### Density, formation energy and volume per atom of crystals of space group R-3m that contain platinum

This brief collects calculated values of density, formation energy and volume per atom for 14 crystals of space group R-3m that contain platinum. All calculations were done with PET-OMAD-S in UPET.

```
crystal   density (g/cm³)  formation energy (eV/atom)  volume per atom (Å³)
NaPt2S3              6.98                      -0.645                 20.20
NaPt4Sb2            12.74                      -0.288                 19.49
LiPt2S3              7.42                      -0.628                 18.41
Al4CuPt              6.19                      -0.510                 16.40
Au5Pt3              20.22                       0.040                 16.12
NbPt                14.87                      -0.347                 16.08
AuPt                20.46                       0.035                 15.91
Ag5Pt3              14.76                       0.000                 15.82
TiPt                13.28                      -0.612                 15.19
PdPt                17.01                      -0.046                 14.71
PtIr                22.14                       0.059                 14.53
CuPt                16.05                      -0.156                 13.38
Cu5Pt3              14.48                      -0.135                 12.94
Al2Cu5Pt             9.44                      -0.282                 12.47
```

Among these crystals, PtIr has the highest formation energy (0.059 eV/atom) and NaPt2S3 the lowest (-0.645 eV/atom). On the whole, the density and the formation energy rise together: a higher density mostly goes with a higher formation energy. For LiPt2S3 and Al4CuPt, the relation is reversed. The density of LiPt2S3 is higher (7.42 g/cm³ against 6.19 g/cm³), but its formation energy is lower (-0.628 eV/atom against -0.510 eV/atom). A similar density does not mean a similar formation energy. For NbPt and Ag5Pt3, the density is 14.87 g/cm³ and 14.76 g/cm³, while the formation energy is -0.347 eV/atom and 0.000 eV/atom.